Here we collect minimum direct gap and ionisation energy of 15 films that contain germanium, each value calculated with HSE06@PBE using GPAW 26.7.0. Before these calculations, another method, LDA, relaxes the crystal structures.

```
crystal        crystal structure              film  minimum direct gap (eV)  ionisation energy (eV)
GeO2(0001)                P3_121             5.6 Å                      4.0                    9.33
MgGeO3(11-20)                R-3             9.8 Å                      4.5                    8.30
SiGeN2O(100)                P2_1             9.5 Å                      4.7                    7.70
Cs2GeCl6(111)              Fm-3m            11.4 Å                      3.6                    7.51
Zn2GeS4(101)               I-42m             4.7 Å                      4.1                    7.09
Ge3N4(0001)               P6_3/m             7.7 Å                      2.0                    6.77
SiGeSnN4(010)             P2_1/m             7.8 Å                      1.3                    6.43
ZnGeN2(100)               Pna2_1             8.1 Å                      2.4                    6.36
MgGeN2(100)               Pna2_1            13.7 Å                      2.8                    5.72
SiGe4(100)                  C2/m   5.7 Å, H-capped                      2.5                    5.36
SiGe3(10-10)              P6_3mc   3.4 Å, H-capped                      2.6                    5.27
SiGe(001)                   Pmma  22.0 Å, H-capped                      1.2                    4.79
GeSnTe2(010)                  Cm             8.5 Å                      0.9                    4.58
Si2Ge3Sn(010)               Imm2  18.0 Å, H-capped                      1.1                    4.43
GeSnS2(010)                   Cm             5.8 Å                      0.8                    4.30
```

GeO2(0001) has the highest ionisation energy in the table, at 9.33 eV, and GeSnS2(010) the lowest, at 4.30 eV. We see a general tendency for a higher ionisation energy to go with a larger minimum direct gap. Compare SiGeSnN4(010) with SiGe3(10-10): the ionisation energy of SiGeSnN4(010) is higher (6.43 eV against 5.27 eV), and still its minimum direct gap is smaller, at 1.3 eV against 2.6 eV. Likewise, the comparison of Ge3N4(0001) with MgGeN2(100) runs against the tendency. Ge3N4(0001) has the higher ionisation energy, 6.77 eV compared with 5.72 eV, but its minimum direct gap of 2.0 eV is smaller than the 2.8 eV we compute for MgGeN2(100). We split the table: 3 crystals contain oxygen and average 8.44 eV for the ionisation energy, the remaining ones 5.72 eV.